# Band gap and mean nearest-neighbour distance of films that contain indium

Here we look at 12 films that contain indium. For each of them the table gives the band gap and mean nearest-neighbour distance, calculated with PBEsol in Quantum ESPRESSO 7.5.

| crystal | crystal structure | film | band gap (eV) | mean nearest-neighbour distance (Å) |
|---|---|---|---|---|
| Sc3InN4(11-20) | R-3m | 4.8 Å | 0.00 | 2.1682 |
| Y2Sc2InN5(100) | C2/m | 4.8 Å | 0.00 | 2.0468 |
| Li5In4(0001) | P-3m1 | 8.8 Å | 0.00 | 2.8513 |
| Zn2InCdPt4(110) | – | 8 Å, In at the surface | 0.00 | 2.6563 |
| Sc2InN3(100) | P2_1/m | 16.6 Å | 0.00 | 2.1737 |
| InN(001) | rock salt | 4.6 Å | 0.00 | 2.2886 |
| AgInTe2(11-20) | R3m | 6.9 Å | 0.36 | 2.7252 |
| ScInN2(100) | – | 10 Å, Sc at the surface | 0.00 | 2.1777 |
| In2Ag(0001) | – | 7 Å, In at the surface | 0.00 | 2.8521 |
| BaIn4(100) | I4/mmm | 9.9 Å | 0.00 | 3.0983 |
| In2AsP(110) | – | 9 Å, P at the surface | 0.88 | 2.5630 |
| InCuF4(100) | C2/m | 6.9 Å | 0.00 | 2.0101 |

Of all the crystals listed, BaIn4(100) has the largest mean nearest-neighbour distance, at 3.0983 Å. The smallest mean nearest-neighbour distance belongs to InCuF4(100), at 2.0101 Å. In this table the mean nearest-neighbour distance and the band gap show no clear relation to each other.